For 11 crystals that contain yttrium, the table gives the minimum direct gaps that revPBE calculations in FLEUR MaX-R8.1 yield. A relaxation with PBEsol precedes these calculations and supplies the structures. We take the mean atomic mass from the chemical formula. No calculation is needed for it. Calculations of this kind do not show whether all of these crystals can be made, and some of them exist only on paper.

| crystal | structure | minimum direct gap (eV) | mean atomic mass (u) |
|---|---|---|---|
| YN | rock salt | 0.56 | 51 |
| CaYScTe2Se2 | P2/m | 0.61 | 84 |
| Y3Sc2GaN6 | P3m1 | 0.95 | 43 |
| Y2Sc3InN6 | P3m1 | 1.18 | 43 |
| Y3Al2InN6 | P3m1 | 1.33 | 43 |
| YSc2InN4 | R3m | 1.59 | 44 |
| YGa3N4 | P3m1 | 1.71 | 44 |
| YHSe | P-6m2 | 1.94 | 56 |
| YScN2 | R3m | 2.32 | 40 |
| YScO3 | R3c | 4.73 | 36 |
| Cs2NaYCl6 | Fm-3m | 5.23 | 59 |

Knowing the minimum direct gap of a crystal in this table tells us little about its mean atomic mass. Of all entries, Cs2NaYCl6 has the largest minimum direct gap, at 5.23 eV, and YN the smallest minimum direct gap, at 0.56 eV.